The 16 bismuth-doped crystals in the table are listed with their substitution energy and density of states near the Fermi level. These were obtained from calculations with r2SCAN in VASP.

| crystal | crystal structure | defect | substitution energy (eV) | DOS within 0.4 eV of the Fermi level (states/eV per atom) |
|---|---|---|---|---|
| Ti | P6/mmm | Bi-doped, cell of 36 atoms | 0.3 | 1.067 |
| NbTe2 | C2/m | Bi-doped, cell of 27 atoms | 1.3 | 0.461 |
| Mg6GaSb | Pmm2 | Bi-doped, cell of 32 atoms | 0.3 | 0.405 |
| Nb2C | CdI2 type | Bi-doped, cell of 27 atoms | 4.3 | 0.368 |
| ZrTi2N3 | P-3m1 | Bi-doped, cell of 24 atoms | 8.2 | 0.367 |
| NbO | Pm-3m | Bi-doped, cell of 24 atoms | 4.8 | 0.352 |
| TiTaCN | R3m | Bi-doped, cell of 52 atoms | 8.9 | 0.313 |
| CaCu2O3 | Pmmn | Bi-doped, cell of 48 atoms | 4.5 | 0.296 |
| Cu3AsS4 | I-42m | Bi-doped, cell of 32 atoms | 1.7 | 0.276 |
| TaC | rock salt | Bi-doped, cell of 54 atoms | 7.4 | 0.260 |
| Ag | P6_3/mmc | Bi-doped, cell of 48 atoms | 0.6 | 0.258 |
| PdPtGe | Pm | Bi-doped, cell of 27 atoms | 1.4 | 0.207 |
| Si3Sn | P2_1/m | Bi-doped, cell of 32 atoms | 0.9 | 0.194 |
| SiGeSn | P3m1 | Bi-doped, cell of 24 atoms | 1.2 | 0.190 |
| CaCuO2 | P4/mmm | Bi-doped, cell of 32 atoms | 1.1 | 0.160 |
| Si4GeC | P3m1 | Bi-doped, cell of 24 atoms | 2.6 | 0.158 |

The highest density of states near the Fermi level belongs to Bi-doped Ti (1.067 states/eV per atom), the lowest density of states near the Fermi level to Bi-doped Si4GeC (0.158 states/eV per atom). No clear connection between the substitution energy and the density of states near the Fermi level can be seen here. Mean density of states near the Fermi level: 0.582 states/eV per atom for the 3 crystals that contain titanium, 0.276 states/eV per atom for the rest. All defects are taken as neutral. Their energies are given for exchange of atoms with the pure elements.